Listed here are 11 sheets that contain selenium, each with its work function and density of states near the Fermi level as calculated in the unnamed code at the r2SCAN level. The crystal structures used here had been relaxed beforehand with PBE+D3(BJ).

| crystal | form | work function (eV) | DOS within 0.2 eV of the Fermi level (states/eV per atom) |
|---|---|---|---|
| ReWSe4 | single layer | 4.4 | 0.36 |
| ReMoSe4 | single layer | 4.5 | 0.41 |
| Bi3Se4 | 2 layers | 4.6 | 0.37 |
| ZrTeSe | single layer | 4.9 | 0.19 |
| Ta3VSe8 | 2 layers | 5.0 | 0.40 |
| VSe2 | single layer | 5.0 | 0.43 |
| TaSnSe4 | 3 layers | 5.4 | 0.38 |
| TiSe2 | single layer | 5.4 | 0.25 |
| TaSe2 | 5 layers | 5.5 | 0.77 |
| TaMoSe4 | 3 layers | 5.6 | 0.54 |
| ZrSnSe4 | 3 layers | 6.1 | 0.17 |

The work function does not follow the density of states near the Fermi level in any recognisable pattern across this set.